# Band gaps of crystals that contain oxygen

Values of band gaps for 14 crystals that contain oxygen. They were calculated in VASP with HSE06. The crystal structures come from an earlier relaxation with PBE. Mean atomic mass comes from the formula alone, not from the calculations.

```
crystal,structure,band gap (eV),mean atomic mass (u)
SnSiO4,P6_3,4.769,35
Sr2AlSbO6,Fm-3m,3.515,42
Sc2SO2,I4/mmm,2.639,31
Hf3TiO8,P-43m,5.086,59
ZrSi3O8,P3,6.755,25
Ba2I2O,Cmmm,3.671,109
CaZrTiPbO6,F-43m,4.005,48
Lu2AlGaO6,R3,5.262,54
TiO2,P6_222,4.875,27
Hf2SiSnO8,Pmmm,3.542,53
La2SnPbO6,R-3,3.611,70
Na4VAlO6,F222,2.917,22
BaCaZrTiO6,F-43m,3.893,41
Li2BiSbO4,Pmma,1.022,51
```

The band gap does not follow the mean atomic mass in any clear way in these data. Band gap ranges from 1.022 eV for Li2BiSbO4 to 6.755 eV for ZrSi3O8. Split the table by whether the crystals contain silicon. The 3 that do have a mean band gap of 5.022 eV. The others average 3.681 eV.